This memo collects calculated shear modulus and phonon-limited resistivity at 300 K for 6 crystals of space group Pnnm. The calculations were run with PBEsol in the unnamed code.

```
crystal  shear modulus (GPa)  resistivity from phonons at 300 K (μΩ cm)
NbMoN2                 198.6                                       26.1
W2C                    182.3                                       19.3
VMoN2                  233.0                                       22.6
Pt2B                    61.8                                       12.9
PtGe2                   57.9                                       24.9
PtSi2                   71.4                                       24.5
```

There is no clear connection between the shear modulus and the phonon-limited resistivity at 300 K of these crystals.